Density and minimum direct gap in crystals that contain zirconium

Using r2SCAN as implemented in VASP, the density and minimum direct gap were computed for 8 crystals that contain zirconium. The table summarizes these values.

```
crystal      structure  density (g/cm³)  minimum direct gap (eV)
Lu2ZrS2N2        P-6m2            7.052                    1.595
ZrHf2SnS8        I-42m            5.490                    1.596
ZrTi2GeO8         Cmmm            4.984                    2.320
ZrTi3O8           Immm            4.544                    2.510
ZrIn2PbO6          R32            7.629                    2.526
MgZrO3              Cm            4.504                    3.554
CaZrO3              Cm            4.551                    3.624
Cs2ZrZn3F12       R-3m            4.247                    4.320
```

Among the crystals in the table, ZrIn2PbO6 has the highest density, at 7.629 g/cm³, and Cs2ZrZn3F12 the lowest, at 4.247 g/cm³. A higher density usually goes together with a smaller minimum direct gap in this table.

The comparison of ZrIn2PbO6 with ZrHf2SnS8 runs against this pattern. Although ZrIn2PbO6 has a higher density (7.629 g/cm³ versus 5.490 g/cm³), its minimum direct gap of 2.526 eV is larger than that of ZrHf2SnS8 (1.596 eV). A similar density does not guarantee a similar minimum direct gap. For ZrTi3O8 the two values are 4.544 g/cm³ and 2.510 eV, and for CaZrO3 they are 4.551 g/cm³ and 3.624 eV.